The table below lists 9 films with (001) faces with their ionisation energy and band gap, all calculated with PBEsol in GPAW. Before these calculations, the structures had been relaxed with PBE.

| crystal | crystal structure | film | ionisation energy (eV) | band gap (eV) |
|---|---|---|---|---|
| TiGe2O6(001) | C2 | 17.6 Å | 8.2 | 3.888 |
| WPbO4(001) | I4_1/a | 9.2 Å | 7.3 | 3.124 |
| MgC2(001) | I4/mmm | 8.4 Å | 6.8 | 2.773 |
| TlCl(001) | rock salt | 16.3 Å | 5.5 | 2.532 |
| MgTi2O5(001) | Cmcm | 10.1 Å | 6.2 | 2.230 |
| SiO2(001) | rutile | 6.7 Å | 6.8 | 2.102 |
| TaNO(001) | P2_1/c | 10.3 Å | 7.0 | 1.803 |
| TiO2(001) | P4_2/mnm | 4.5 Å | 5.5 | 1.344 |
| SiGe6(001) | C2/m | 9.2 Å, H-capped | 4.4 | 0.704 |

There is a tendency for the ionisation energy to be higher where the band gap is larger. TlCl(001) has a larger band gap than TaNO(001) (2.532 eV vs. 1.803 eV), yet the ionisation energy of TlCl(001) is lower: 5.5 eV vs. 7.0 eV. The band gap ranges from 0.704 eV for SiGe6(001) up to 3.888 eV for TiGe2O6(001).